This covers 8 crystals that contain gallium. For each one the table gives minimum optical phonon frequency, band gap, maximum zone-centre phonon frequency without LO shift and mean nearest-neighbour distance, calculated with r2SCAN in VASP.

| crystal | min. optical phonon at Γ (cm⁻¹) | band gap (eV) | max. phonon at Γ, no LO shift (cm⁻¹) | mean nearest-neighbour distance (Å) |
|---|---|---|---|---|
| Ga4BiAs3 (P-43m) | 59 | 0.0 | 244 | 2.511 |
| YGa3 (Cu3Au type) | 77 | 0.0 | 212 | 3.003 |
| AlGaIn2P4 (P-4m2) | 66 | 1.8 | 431 | 2.424 |
| GaInAsP (Pmn2_1) | 65 | 0.9 | 353 | 2.429 |
| Ga4SbP3 (P-43m) | 87 | 0.7 | 342 | 2.416 |
| ScGaPt2 (Heusler) | 58 | 0.0 | 246 | 2.758 |
| Al2GaN3 (P4/nmm) | 153 | 3.0 | 830 | 2.014 |
| AlGaBi2 (P-4m2) | 29 | 0.0 | 292 | 2.754 |

I split the table. The 3 crystals that contain aluminium average 1.6 eV in band gap. The remaining ones average 0.3 eV. If you sort by maximum zone-centre phonon frequency without LO shift, the band gap mostly rises along with it. A higher maximum zone-centre phonon frequency without LO shift tends to mean a larger band gap.